### Volume per atom and density of crystals of space group R3

The volume per atom and density shown for these 14 crystals of space group R3 come from PET-OMAD-S calculations run in UPET. No calculation is needed for the mean atomic mass, which the formula fixes.

| crystal | volume per atom (Å³) | mean atomic mass (u) | density (g/cm³) |
|---|---|---|---|
| Hf6W6Bi3Sb | 18.905 | 183 | 16.0 |
| Ru3MoGe4 | 14.326 | 86 | 10.0 |
| Ni3PtSi4 | 12.031 | 60 | 8.3 |
| Cd2GeSnO6 | 11.365 | 51 | 7.5 |
| Pd4Se3S5 | 17.759 | 69 | 6.4 |
| Li2TaVO6 | 9.889 | 34 | 5.7 |
| Y3ScO6 | 13.501 | 41 | 5.0 |
| Mg4SiGe3Se12 | 21.998 | 65 | 4.9 |
| Mg2TiSnO6 | 10.783 | 31 | 4.8 |
| Sc2AlGaO6 | 10.187 | 28 | 4.6 |
| YAl3O6 | 9.632 | 27 | 4.6 |
| Mg2TiGeO6 | 10.002 | 27 | 4.4 |
| SrSiAs | 25.007 | 64 | 4.2 |
| Mg2TiSiO6 | 9.487 | 22 | 3.9 |

In most cases, a crystal with a higher density also has a higher mean atomic mass. One exception is Li2TaVO6. It has a higher density than SrSiAs, 5.7 g/cm³ against 4.2 g/cm³, but a lower mean atomic mass, 34 u against 64 u. Density equals the mean atomic mass divided by the volume per atom. For SrSiAs the volume per atom is 25.007 Å³, against 9.889 Å³ for Li2TaVO6, which outweighs its heavier atoms and makes SrSiAs the less dense crystal. With one element replaced by the next in its group, the density grows each time: Mg2TiSiO6 3.9 g/cm³, Mg2TiGeO6 4.4 g/cm³, Mg2TiSnO6 4.8 g/cm³.